# Volume per atom, density of states near the Fermi level and density for a set of elemental crystals

The table below lists the volume per atom, density of states near the Fermi level and density of 12 elemental crystals, as calculated with r2SCAN+rVV10 in VASP.

| crystal | volume per atom (Å³) | DOS within 0.2 eV of the Fermi level (states/eV per atom) | density (g/cm³) |
|---|---|---|---|
| Rh (hcp) | 13.69 | 1.6 | 12.482 |
| Co (hcp) | 10.48 | 0.8 | 9.337 |
| Cr (bcc) | 11.15 | 0.6 | 7.744 |
| Sn (fcc) | 26.93 | 0.5 | 7.319 |
| Te (Pm-3m) | 31.98 | 0.6 | 6.626 |
| Zr (hcp) | 23.31 | 0.9 | 6.499 |
| Se (Pmma) | 23.81 | 0.5 | 5.507 |
| Br (I4/mmm) | 28.10 | 0.4 | 4.721 |
| Br (Immm) | 29.15 | 0.5 | 4.551 |
| S (Pm-3m) | 16.78 | 0.4 | 3.172 |
| Al (P6_3/mmc) | 15.85 | 0.4 | 2.827 |
| Mg (I4/mmm) | 22.29 | 0.4 | 1.811 |

The highest density in the table belongs to Rh (12.482 g/cm³), the lowest to Mg (1.811 g/cm³). The density and the density of states near the Fermi level tend to increase together: where the density is higher, the density of states near the Fermi level is mostly higher too. The tendency does not hold for Cr and Zr. With a density of 7.744 g/cm³, Cr exceeds Zr (6.499 g/cm³) in this respect, but its density of states near the Fermi level of 0.6 states/eV per atom is lower than that of Zr, which is 0.9 states/eV per atom.